The shear modulus, volume per atom and bulk modulus below are computed values. We got them with PET-OMAD-S in UPET, for 21 crystals of space group Pmc2_1.

| crystal | shear modulus (GPa) | volume per atom (Å³) | bulk modulus (GPa) |
|---|---|---|---|
| PdPtSi2 | 59.8 | 14.713 | 170.59 |
| PtIrSi2 | 83.7 | 14.482 | 202.49 |
| PdIrGe2 | 58.3 | 15.595 | 154.41 |
| SrTiSi2 | 49.0 | 21.537 | 60.69 |
| AlTlPN | 40.0 | 18.024 | 93.32 |
| NbWO5 | 24.6 | 16.482 | 25.96 |
| PdPtSiGe | 52.9 | 15.333 | 157.63 |
| ZrTaSi2 | 98.5 | 16.030 | 162.91 |
| MoSiGe | 120.9 | 14.678 | 179.44 |
| ZnCuS2 | 19.4 | 18.018 | 81.40 |
| ScNbSi2 | 87.7 | 15.989 | 137.63 |
| Nb3BC | 155.4 | 11.973 | 242.85 |
| InAlN2 | 76.3 | 12.775 | 160.69 |
| TaPt2Si | 68.8 | 15.336 | 201.28 |
| HfWO5 | 35.7 | 16.869 | 43.64 |
| Nb2SiC | 83.9 | 13.756 | 163.86 |
| ZrNbSi2 | 96.9 | 16.133 | 154.54 |
| Al2SbAs | 30.3 | 25.842 | 57.70 |
| ZrHfIn2 | 46.9 | 22.100 | 100.80 |
| WSnO5 | 29.4 | 15.822 | 30.54 |
| ZrVSi2 | 92.5 | 15.192 | 151.97 |

Put the volume per atom next to the bulk modulus. Mostly, when one goes up, the other goes down. Here's an exception. The volume per atom of ZrHfIn2, 22.100 Å³, is larger than the 15.822 Å³ of WSnO5. Even so, the bulk modulus of ZrHfIn2 is higher: 100.80 GPa, where WSnO5 has 30.54 GPa. Here's a pair worth a look. Volume per atom: 16.030 Å³ for ZrTaSi2, 15.822 Å³ for WSnO5. Close. Bulk modulus: 162.91 GPa and 30.54 GPa. Not close. Look at ZrVSi2 15.192 Å³, ZrNbSi2 16.133 Å³, ZrTaSi2 16.030 Å³. One element walking down its group. The volume per atom changes direction along the way.